The table below lists the substitution energy, density of states near the Fermi level and distance to the site's neighbours of 10 copper-doped crystals, as calculated with PBE in the unnamed plane-wave code.

| crystal | crystal structure | defect | substitution energy (eV) | DOS within 0.4 eV of the Fermi level (states/eV per atom) | mean distance to neighbours (Å) |
|---|---|---|---|---|---|
| Co3NiSi8 | I4/mmm | Cu-doped, cell of 48 atoms | 1.398 | 0.3 | 2.40 |
| CoPtSi2 | Pmc2_1 | Cu-doped, cell of 32 atoms | 1.337 | 0.3 | 2.57 |
| GaNi | CsCl type | Cu-doped, cell of 32 atoms | 0.705 | 0.5 | 2.57 |
| MgNi4S8 | R-3m | Cu-doped, cell of 26 atoms | 0.606 | 0.5 | 2.40 |
| CaZn2Sb2 | P-3m1 | Cu-doped, cell of 30 atoms | 0.391 | 0.1 | 2.69 |
| KMn2As2 | I4/mmm | Cu-doped, cell of 25 atoms | 0.390 | 0.6 | 2.45 |
| LiAl | Fd-3m | Cu-doped, cell of 32 atoms | 0.373 | 0.2 | 2.69 |
| Pt4Si3Ge | Pm | Cu-doped, cell of 32 atoms | 0.291 | 0.2 | 2.70 |
| AlAg6Sn | Pmm2 | Cu-doped, cell of 32 atoms | 0.193 | 0.3 | 2.89 |
| Pt | fcc | Cu-doped, cell of 27 atoms | -0.455 | 1.5 | 2.77 |

The substitution energy ranges from -0.455 eV for Cu-doped Pt to 1.398 eV for Cu-doped Co3NiSi8. As a rule, though not without exceptions, the crystals with the larger distance to the site's neighbours are those with the lower substitution energy. This does not hold for Cu-doped CoPtSi2 and Cu-doped MgNi4S8. The distance to the site's neighbours is 2.57 Å for Cu-doped CoPtSi2 and 2.40 Å for Cu-doped MgNi4S8, whereas the substitution energy is 1.337 eV for Cu-doped CoPtSi2 and 0.606 eV for Cu-doped MgNi4S8, so that the substitution energy of Cu-doped CoPtSi2 is higher. For the 3 crystals in the table that contain silicon, the mean substitution energy amounts to 1.009 eV. The remaining crystals average 0.315 eV. All defects considered are neutral. Their energies are given for atoms exchanged with the pure elements.